Listed below are 6 crystals of space group Fm-3m that contain hydrogen with their density, formation energy and Young's modulus. All values were computed with PBEsol using VASP.

| crystal | density (g/cm³) | formation energy (eV/atom) | Young's modulus (GPa) |
|---|---|---|---|
| Ca2FeH6 | 2.83 | −0.6233 | 113.41 |
| Mg2FeH6 | 2.89 | −0.3818 | 155.58 |
| Rb2MgZnH6 | 3.51 | −0.1599 | 77.30 |
| Cs2LiAlH6 | 3.54 | −0.2736 | 26.17 |
| Sr2FeH6 | 3.97 | −0.5792 | 86.82 |
| Na2ZnHgH6 | 4.83 | 0.0355 | 45.76 |

No crystal in the table exceeds the Young's modulus of Mg2FeH6, which is 155.58 GPa. None falls below that of Cs2LiAlH6, which is 26.17 GPa. Where the Young's modulus is higher, the formation energy is mostly lower. An exception is Mg2FeH6. With a higher Young's modulus than Ca2FeH6 (155.58 GPa and 113.41 GPa), it has the higher formation energy (−0.3818 eV/atom and −0.6233 eV/atom). The 3 crystals that contain iron have a mean Young's modulus of 118.60 GPa, against 49.74 GPa for the others.